### Computed maximum zone-centre phonon frequency without LO shift, formation energy, Drude plasma energy and volume per atom of crystals of space group P3m1

Listed here are 13 crystals of space group P3m1 with their maximum zone-centre phonon frequency without LO shift, formation energy, Drude plasma energy and volume per atom. These are calculated values, obtained with PBEsol in the unnamed plane-wave code, not measurements.

| crystal | max. phonon at Γ, no LO shift (cm⁻¹) | formation energy (eV/atom) | Drude plasma energy (eV) | volume per atom (Å³) |
|---|---|---|---|---|
| Nb2WCN2 | 711 | -0.8955 | 1.99 | 10.6 |
| NbVC | 654 | -0.4851 | 2.71 | 12.3 |
| Ti2Ta2CN | 659 | -0.9585 | 2.88 | 12.9 |
| Ti2AlRu | 335 | -0.2440 | 3.62 | 15.4 |
| Al3CoNiRu | 379 | -0.6489 | 4.34 | 12.1 |
| ZrMoN | 560 | -0.8604 | 4.47 | 13.8 |
| HfMoN | 572 | -0.8874 | 4.58 | 13.5 |
| AlCuIr2 | 345 | -0.1246 | 4.85 | 13.5 |
| TiMoN | 601 | -0.9804 | 4.90 | 11.9 |
| AgRh2Ru | 260 | 0.2093 | 5.83 | 14.2 |
| AlCuAgIr | 379 | -0.1143 | 6.19 | 14.2 |
| Ga2Cu3Ag | 234 | 0.0210 | 8.14 | 13.7 |
| Cu2AuSn | 223 | 0.2095 | 8.30 | 16.4 |

The Drude plasma energy and the maximum zone-centre phonon frequency without LO shift tend to run in opposite directions here. Where the Drude plasma energy is higher, the maximum zone-centre phonon frequency without LO shift is mostly lower. Compare TiMoN with Ti2AlRu: the Drude plasma energy of TiMoN is higher (4.90 eV against 3.62 eV), while its maximum zone-centre phonon frequency without LO shift is higher (601 cm⁻¹ against 335 cm⁻¹). This runs against the tendency. The series TiMoN 4.90 eV, ZrMoN 4.47 eV, HfMoN 4.58 eV replaces one element by the next member of its group at each step. The Drude plasma energy does not move the same way throughout. The calculations say nothing about whether each of these crystals can actually be made, and some of them exist only on paper.